The following table summarizes the effective hole mass and minimum direct gap of 10 crystals that contain nitrogen, as calculated with CP2K 2026.2 at the PBE level. The atomic positions and cell parameters had been optimized with PBEsol before these calculations were performed. The values of the mean atomic mass follow from the formula of each crystal and are not computed quantities.

| crystal | structure | hole mass (mₑ) | mean atomic mass (u) | minimum direct gap (eV) |
|---|---|---|---|---|
| Al3BN4 | Pm | 0.833 | 18.5 | 4.3 |
| Mg2SiGeN4 | Pc | 1.496 | 25.7 | 3.7 |
| Y2Al3Ga3N8 | Pm | 1.757 | 36.2 | 2.6 |
| Ti2SiGeN4O2 | P1 | 1.765 | 28.4 | 2.5 |
| Al2Ga3InN6 | P31m | 0.500 | 38.5 | 2.2 |
| YGaN2 | P-4m2 | 1.361 | 46.7 | 1.8 |
| Sc3AlInN5 | Cm | 0.601 | 34.7 | 1.5 |
| Y3In2N5 | R-3m | 0.440 | 56.6 | 1.0 |
| Ba2ZrHfN4 | P4mm | 0.454 | 75.1 | 1.0 |
| HfGe5N8 | R-3m | 0.394 | 46.7 | 0.9 |

A tendency for the effective hole mass to be larger in crystals whose minimum direct gap is larger can be seen in the table. An exception is found for Al3BN4 and Ti2SiGeN4O2. The minimum direct gap of Al3BN4 is larger (4.3 eV against 2.5 eV), yet its effective hole mass is smaller (0.833 mₑ against 1.765 mₑ). For the 3 crystals that contain indium, the effective hole mass averages 0.514 mₑ, against 1.151 mₑ for all other entries.